### Overview of densities of states near the Fermi level for crystals of space group R3m

Below are 10 crystals of space group R3m with their densities of states near the Fermi level, as calculated in SIESTA with PBE. We relaxed the structures with PBEsol first and then ran the calculations on them. The mean atomic mass in the table comes straight from the formula, not from the calculations.

```
crystal      mean atomic mass (u)  DOS within 0.2 eV of the Fermi level (states/eV per atom)
Co2Ni2Pt                       86                                                       1.21
CoNiMoSi3                      50                                                       0.66
CoAuSi2As2                     77                                                       0.59
NiCuTeSe                       82                                                       0.59
Ni3Cu3Sn2                      76                                                       0.45
NiCu2Ag3Sn2                    93                                                       0.37
Y2Hf3PC4                       79                                                       0.27
Li4ZnAg2Ge                     48                                                       0.25
Ge3C                           57                                                       0.14
In2SbP                         96                                                       0.04
```

There is no clear pattern linking the density of states near the Fermi level to the mean atomic mass in this table. Looking at the 3 crystals that contain cobalt, their density of states near the Fermi level averages 0.82 states/eV per atom. The other crystals average 0.30 states/eV per atom. The density of states near the Fermi level ranges from 0.04 states/eV per atom for In2SbP up to 1.21 states/eV per atom for Co2Ni2Pt.